This record gives calculated effective electron mass, mean nearest-neighbour distance and band gap for 6 sheets that contain tellurium. The calculations were run in CP2K 2026.2 with optB88-vdW.

| crystal | form | electron mass (mₑ) | mean nearest-neighbour distance (Å) | band gap (eV) |
|---|---|---|---|---|
| GeSb2Te2S2 | single layer | 0.15 | 2.843 | 0.4 |
| GaTe | 2 layers | 0.28 | 2.607 | 0.9 |
| Sc2Te2Se | single layer | 0.56 | 2.796 | 0.8 |
| W2TeSe3 | single layer | 0.40 | 2.592 | 1.4 |
| PbBi2Te4 | single layer | 0.10 | 3.195 | 1.1 |
| Bi5SbTe9 | single layer | 0.10 | 3.124 | 0.9 |

Crystals with a larger effective electron mass generally had a smaller mean nearest-neighbour distance. Sc2Te2Se and GaTe went against this trend. Sc2Te2Se had the larger effective electron mass of the two (0.56 mₑ against 0.28 mₑ), yet its mean nearest-neighbour distance was larger: 2.796 Å against 2.607 Å.